The elastic constant C11 and Poisson's ratio given here for 12 crystals of the CdI2 type are calculated values, obtained with PBE+D3(BJ) in the unnamed code.

\begin{tabular}{lrr}
\hline
crystal & C11 (GPa) & Poisson's ratio \\
\hline
HfS2 & 144.2 & 0.21 \\
TaS2 & 182.3 & 0.19 \\
VS2 & 196.3 & 0.18 \\
TiS2 & 147.7 & 0.19 \\
GeSe2 & 108.8 & 0.29 \\
CaCl2 & 48.8 & 0.27 \\
NbTe2 & 123.5 & 0.21 \\
PtS2 & 229.8 & 0.18 \\
PtSe2 & 190.9 & 0.24 \\
MgCl2 & 72.1 & 0.26 \\
VSe2 & 132.7 & 0.16 \\
TaSe2 & 150.3 & 0.20 \\
\hline
\end{tabular}

With 0.29, the Poisson's ratio of GeSe2 is the highest in the table. That of VSe2, 0.16, is the lowest. In most cases, the Poisson's ratio is lower where the elastic constant C11 is higher. One departure is seen for PtSe2, whose elastic constant C11 of 190.9 GPa is higher than the 132.7 GPa of VSe2, while its Poisson's ratio of 0.24 is higher than the 0.16 of VSe2.